## Comparison of mean nearest-neighbour distance and density across crystals of three elements

This page collects the mean nearest-neighbour distance and density of 7 crystals of three elements, as calculated with optB88-vdW in CP2K. No calculation is needed for the mean atomic mass, which is fixed by the chemical formula.

| crystal | structure | mean nearest-neighbour distance (Å) | mean atomic mass (u) | density (g/cm³) |
|---|---|---|---|---|
| Ba3SrBi2 | Immm | 3.6315 | 152.93 | 5.6 |
| ZrSeS | P-6m2 | 2.6599 | 67.42 | 4.6 |
| ReMo3Se8 | Pmm2 | 2.5476 | 92.15 | 7.2 |
| Si2Ge9Sn | Cm | 2.4833 | 69.05 | 4.7 |
| Sn2NF | Pmn2_1 | 2.2808 | 67.61 | 5.7 |
| Sc2AlN3 | Immm | 2.1359 | 26.49 | 4.2 |
| AlBP2 | P-4m2 | 2.1324 | 24.93 | 2.6 |

Broadly speaking, crystals whose density is higher mostly have a higher mean atomic mass too. Comparing ReMo3Se8 and Ba3SrBi2 shows an exception. The density is higher for ReMo3Se8 (7.2 g/cm³) than for Ba3SrBi2 (5.6 g/cm³). The mean atomic mass, however, is lower for ReMo3Se8 (92.15 u) than for Ba3SrBi2 (152.93 u). Why is Ba3SrBi2 less dense than ReMo3Se8 when its atoms are heavier? Its volume per atom is 45.3 Å³, against 21.3 Å³ for ReMo3Se8, and that is what decides it. In this set, AlBP2 has the lowest density, at 2.6 g/cm³, and ReMo3Se8 the highest density, at 7.2 g/cm³. Ba3SrBi2 and Sn2NF have almost the same density (5.6 g/cm³ and 5.7 g/cm³), but their mean atomic mass differs clearly: 152.93 u against 67.61 u.